The following table presents calculated values of the maximum atomic spin moment and distance to the site's neighbours for 8 point defects in crystals that contain tin. The calculations were performed in VASP with rev-vdW-DF2.

```
crystal,crystal structure,defect,max. spin moment of an atom (μB),mean distance to neighbours (Å)
SnSe,Pnma,12.5% Al,0.14,2.4916
GeSnS4,P-3m1,"P-doped, cell of 24 atoms",0.23,2.4414
PtSnS4,P3m1,"Cr-doped, cell of 24 atoms",2.57,2.4083
SnCl2,Pnma,12.5% Bi,0.40,3.1317
SnS2,CdI2 type,"V-doped, cell of 27 atoms",0.97,2.4234
PtSn2SeS5,P3m1,"Fe-doped, cell of 36 atoms",1.68,2.3401
GeSnSe2,Pmn2_1,25% Al,0.14,2.4919
Sn2SeS3,P3m1,"As-doped, cell of 36 atoms",0.21,2.7052
```

On the whole, the maximum atomic spin moment is smaller where the distance to the site's neighbours is larger. SnCl2 with 12.5% Bi departs from this tendency: its distance to the site's neighbours is larger than that of SnSe with 12.5% Al (3.1317 Å against 2.4916 Å), yet its maximum atomic spin moment is larger (0.40 μB against 0.14 μB). Cr-doped PtSnS4 and V-doped SnS2 have nearly the same distance to the site's neighbours (2.4083 Å and 2.4234 Å), yet their maximum atomic spin moment differs clearly (2.57 μB against 0.97 μB). Separating the 5 crystals that contain sulfur from the remainder gives mean values of the distance to the site's neighbours of 2.4637 Å and 2.7051 Å, respectively.